The table lists the distance to the site's neighbours and substitution energy of 11 arsenic-doped crystals that contain sulfur, calculated with MACE-MPA-0 in MACE 0.3.16.

```
crystal     crystal structure                             defect  mean distance to neighbours (Å)  substitution energy (eV)
Sn5Se3S2                 C2/m         As-doped, cell of 30 atoms                            2.916                     0.833
MgZnSeS                  Pmm2         As-doped, cell of 32 atoms                            2.477                     1.928
In2S3                    R-3c         As-doped, cell of 30 atoms                            2.683                     1.405
SnPbTeS                   R3m         As-doped, cell of 28 atoms                            3.085                     0.835
Ca2ZrHfS6                  R3         As-doped, cell of 30 atoms                            2.848                     2.155
SnS2                        –  As-doped, sheet, cell of 36 atoms                            2.714                     1.489
Zn3Se2S                  P3m1         As-doped, cell of 24 atoms                            2.399                     1.521
Hf3Se5S                     –  As-doped, sheet, cell of 36 atoms                            2.604                     2.233
Nb2W2MoS10                  –  As-doped, sheet, cell of 30 atoms                            2.612                     1.585
ZnS               zinc blende         As-doped, cell of 32 atoms                            2.389                     2.050
ThSiS                  I4/mmm         As-doped, cell of 30 atoms                            2.950                    -0.711
```

The distance to the site's neighbours ranges from 2.389 Å for As-doped ZnS to 3.085 Å for As-doped SnPbTeS. Crystals with a larger distance to the site's neighbours tend to have a lower substitution energy, though not without exception.

One exception is As-doped Ca2ZrHfS6 compared with As-doped Zn3Se2S. Its distance to the site's neighbours of 2.848 Å exceeds the 2.399 Å of As-doped Zn3Se2S, while its substitution energy of 2.155 eV is higher than the 1.521 eV of As-doped Zn3Se2S. Averaged over the 3 crystals that contain zinc, the distance to the site's neighbours is 2.422 Å. For the rest of the table the mean is 2.801 Å. All defects are neutral. Their energies refer to atoms exchanged with the pure elements.